# Table of lattice parameter a, elastic constant C12, elastic constant C13 and Debye temperature for crystals of space group P-4m2 that contain sulfur

We calculated the lattice parameter a, elastic constant C12, elastic constant C13 and Debye temperature of 16 crystals of space group P-4m2 that contain sulfur with Stillinger-Weber as implemented in LAMMPS, and the values are collected in the table.

```
crystal,a (Å),C12 (GPa),C13 (GPa),elastic Debye temperature (K)
Cd6Te5S,4.49,25.4,33.9,203.6
Cd6SeS5,4.15,26.4,37.6,316.1
Cd2SeS,4.20,26.5,37.4,288.9
Cd4TeS3,4.21,28.5,38.8,277.2
CdHgS2,4.13,34.9,47.8,258.0
Hg4Se3S,4.26,36.2,45.3,173.8
Hg2TeS,4.32,36.8,44.9,156.3
ZnCd2HgS4,4.06,37.1,49.4,281.2
Hg2SeS,4.22,39.0,48.6,182.6
CdZnS2,4.00,39.5,51.3,321.5
Zn6Te5S,4.22,41.8,48.5,232.2
Hg4TeS3,4.21,42.4,51.3,174.3
Hg6SeS5,4.17,43.0,53.7,195.4
Zn6SeS5,3.86,58.5,66.4,297.1
Zn4TeSeS2,4.02,59.4,70.3,317.5
Zn2TeS,4.08,59.6,68.1,301.1
```

Of the crystals in the table, Cd6Te5S had the largest lattice parameter a (4.49 Å) and Zn6SeS5 the smallest lattice parameter a (3.86 Å). In most cases, a higher Debye temperature was accompanied by a smaller lattice parameter a.

For Cd6Te5S and Hg4TeS3, the relation was reversed: Cd6Te5S had the higher Debye temperature (203.6 K, compared with 174.3 K), yet its lattice parameter a (4.49 Å) was larger than that of Hg4TeS3 (4.21 Å). Moving down the group gave a continuous increase in the lattice parameter a (Zn6SeS5 3.86 Å, Cd6SeS5 4.15 Å, Hg6SeS5 4.17 Å).